# Calculated formation energy, density and volume per atom for crystals of space group P2_1/m

For 6 crystals of space group P2_1/m, formation energy, density and volume per atom were calculated with MACE-MPA-0, using MACE. The table gives the results.

| crystal | formation energy (eV/atom) | density (g/cm³) | volume per atom (Å³) |
|---|---|---|---|
| HfSi2N4 | -1.18 | 5.604 | 12.304 |
| ZrHfNiP | -0.98 | 9.113 | 16.371 |
| Zr2NiPt | -0.75 | 9.944 | 18.211 |
| TiMoS3 | -1.08 | 4.695 | 16.977 |
| CoPdSi2 | -0.55 | 6.999 | 13.140 |
| NiPtGe2 | -0.40 | 10.751 | 15.409 |

10.751 g/cm³ for NiPtGe2 is the highest density listed. The lowest is 4.695 g/cm³, for TiMoS3. As a rule, where the formation energy is higher, the density is higher too.

Against the trend, TiMoS3 has a higher formation energy than HfSi2N4, -1.08 eV/atom against -1.18 eV/atom, and a density that is lower, 4.695 g/cm³ against 5.604 g/cm³. Averaged over the 3 crystals that contain nickel, the density comes to 9.936 g/cm³. Over the others it comes to 5.766 g/cm³.